Crystals of 5 elements compared by density, band gap and volume per atom

The table below lists the density, band gap and volume per atom of 10 crystals of 5 elements, calculated with optB86b-vdW in VASP.

| crystal | structure | density (g/cm³) | band gap (eV) | volume per atom (Å³) |
|---|---|---|---|---|
| TiSi2GeN4O2 | P1 | 3.235 | 2.6 | 13.59 |
| Cd2Bi2BrClO4 | Pm | 6.926 | 2.8 | 19.71 |
| Al2Ga2Sb2PN | P2 | 4.655 | 0.0 | 21.49 |
| ReWMo2P4I4 | Pm | 7.509 | 0.0 | 21.99 |
| Ge4TeSeSO | Pm | 5.044 | 0.6 | 22.43 |
| Zn3GeTeSe2S | Pm | 5.131 | 0.7 | 23.72 |
| AlGaIn2As3P | R3m | 4.779 | 0.0 | 25.28 |
| Al3In3SbAs3P2 | P31m | 4.453 | 0.6 | 25.91 |
| Zn3PbTeSe2S | Pm | 5.595 | 1.2 | 26.75 |
| AlGaInBiSb4 | I-4 | 5.475 | 0.0 | 34.40 |

- Of all entries, ReWMo2P4I4 has the highest density at 7.509 g/cm³, while TiSi2GeN4O2 has the lowest at 3.235 g/cm³.
- Across these crystals, density shows no clear dependence on volume per atom.
- Mean atomic mass divided by volume per atom gives the density. The conversion factor from u/Å³ to g/cm³ is 1.6605.
- The 3 crystals that contain germanium have a mean density of 4.470 g/cm³. The others average 5.627 g/cm³.